# Computed minimum direct gaps for crystals with the cubic perovskite structure that contain oxygen

This table holds calculated minimum direct gaps for 9 crystals with the cubic perovskite structure that contain oxygen, obtained with HSE06 in VASP 6.6.1. Structural relaxation had been done separately, with r2SCAN. The mean atomic mass followed directly from the chemical formula.

| crystal | mean atomic mass (u) | minimum direct gap (eV) |
|---|---|---|
| BaZrO3 | 55 | 4.989 |
| CaSnO3 | 41 | 4.498 |
| SnPbO3 | 75 | 4.164 |
| CaTiO3 | 27 | 3.881 |
| RbTaO3 | 63 | 3.828 |
| NaNbO3 | 33 | 3.579 |
| PbZrO3 | 69 | 3.503 |
| AlBiO3 | 57 | 2.994 |
| AgNbO3 | 50 | 2.878 |

BaZrO3 had the largest minimum direct gap, 4.989 eV, and AgNbO3 the smallest, 2.878 eV. In this set, the mean atomic mass did not follow the minimum direct gap in any recognisable pattern. CaTiO3 (3.881 eV) and RbTaO3 (3.828 eV) were close in minimum direct gap but far apart in mean atomic mass, at 27 u and 63 u.